**Table of defect formation energy and maximum gap near the Fermi level for point defects in crystals that contain gallium**

All values in the table below are results of calculations with PBE+D3(BJ) in CP2K. They give the defect formation energy and maximum gap near the Fermi level of 18 point defects in crystals that contain gallium.

```
crystal      crystal structure                                             defect  defect formation energy (eV)  max. gap near the Fermi level (eV)
GaSBr                     Pmmn                  Br interstitial, cell of 25 atoms                           2.1                               1.262
Al3Ga5Se8                 P3m1         Al vacancy (site 1 of 3), cell of 47 atoms                           2.4                               1.002
Ga2SeS                   P-6m2                 S-on-Se antisite, cell of 72 atoms                          -0.4                               0.924
Ga8Se5S3                    Cm                   S interstitial, cell of 33 atoms                           0.2                               0.836
Ga3InSe4                  P3m1                  In interstitial, cell of 33 atoms                           2.1                               0.704
Ga4TeSe2S                 P3m1                Se-on-Te antisite, cell of 32 atoms                          -0.8                               0.565
Ga2In2Se3S                P3m1                        S vacancy, cell of 31 atoms                           3.5                               0.518
Ga3InS4                   P3m1          S vacancy (site 3 of 4), cell of 31 atoms                           3.3                               0.507
Ga4TeSe3                  P3m1  Te-on-Se antisite (site 3 of 3), cell of 32 atoms                           0.6                               0.497
GaInSeS                    R3m                        S vacancy, cell of 27 atoms                           3.3                               0.489
Ga8Se7S                   P3m1         Se vacancy (site 3 of 7), cell of 47 atoms                           2.8                               0.441
Ga5SbAs4                    Cm  As-on-Ga antisite (site 5 of 5), cell of 30 atoms                           1.6                               0.425
GaIn3Se3S                 P3m1                        S vacancy, cell of 31 atoms                           2.9                               0.410
Ga2TeSe                  P-6m2                  Se interstitial, cell of 33 atoms                           1.7                               0.389
Ga2InSe3                  P3m1         In vacancy (site 2 of 2), cell of 35 atoms                           2.2                               0.312
Ga3InTeSe3                  P1         Se vacancy (site 6 of 6), cell of 31 atoms                           2.0                               0.300
GaIn3TeSe3                P3m1         Se vacancy (site 3 of 3), cell of 31 atoms                           2.4                               0.261
Al3Ga3As2P4               Pmm2  As-on-Al antisite (site 1 of 3), cell of 24 atoms                           2.6                               0.253
```

The largest maximum gap near the Fermi level in the table belongs to the Br interstitial in GaSBr, with 1.262 eV, and the smallest to the As-on-Al antisite in Al3Ga3As2P4, with 0.253 eV. The maximum gap near the Fermi level gives no reliable indication of the defect formation energy in this set. A similar maximum gap near the Fermi level does not imply a similar defect formation energy. For the Te-on-Se antisite in Ga4TeSe3 and the S vacancy in GaInSeS the maximum gap near the Fermi level is 0.497 eV and 0.489 eV, while the defect formation energy is 0.6 eV and 3.3 eV.